The values in the table were obtained from PW91 calculations in SIESTA and cover the density and volume per atom of 8 crystals of space group Fm-3m that contain tungsten. The column for mean atomic mass was filled in from the formulas, not from the calculations.

```
crystal  mean atomic mass (u)  density (g/cm³)  volume per atom (Å³)
VW3                    150.62             16.1                  15.6
RbW3                   159.25             14.2                  18.7
V3W                     84.17              9.8                  14.2
AlW3                   144.63             15.2                  15.8
WMoO6                   46.97              5.5                  14.1
TaW3                   183.12             18.3                  16.6
W3Mo                   161.87             16.7                  16.1
CuW3                   153.77             16.7                  15.3
```

RbW3 gave the largest volume per atom of all the crystals listed (18.7 Å³), and WMoO6 gave the smallest volume per atom (14.1 Å³). Across the table, the mean atomic mass was generally higher for crystals whose volume per atom was larger. AlW3 did not follow this tendency. Its volume per atom was larger than that of CuW3 (15.8 Å³ against 15.3 Å³), yet its mean atomic mass was lower, at 144.63 u against 153.77 u.